In the following table you will find 7 crystals of space group Fdd2 together with their minimum direct gap and volume per atom. All of these numbers were calculated with r2SCAN in the unnamed code.

```
crystal  minimum direct gap (eV)  volume per atom (Å³)
Ag2S3                       1.26                  23.6
Ba3P4                       0.69                  30.4
Bi2O3                       2.83                  17.8
Au2O3                       1.59                  13.2
NaBiS2                      1.60                  24.0
Ag2O3                       0.89                  12.5
RbPH2O4                     6.03                  13.3
```

In this table I see no clear relation between the volume per atom and the minimum direct gap. A similar volume per atom does not guarantee a similar minimum direct gap. Au2O3 has 13.2 Å³ and RbPH2O4 has 13.3 Å³, but their minimum direct gaps are 1.59 eV and 6.03 eV.

Of the crystals in the table, 4 contain oxygen. Their mean volume per atom is 14.2 Å³, while the others average 26.0 Å³. I find the largest volume per atom for Ba3P4, 30.4 Å³, and the smallest for Ag2O3, 12.5 Å³.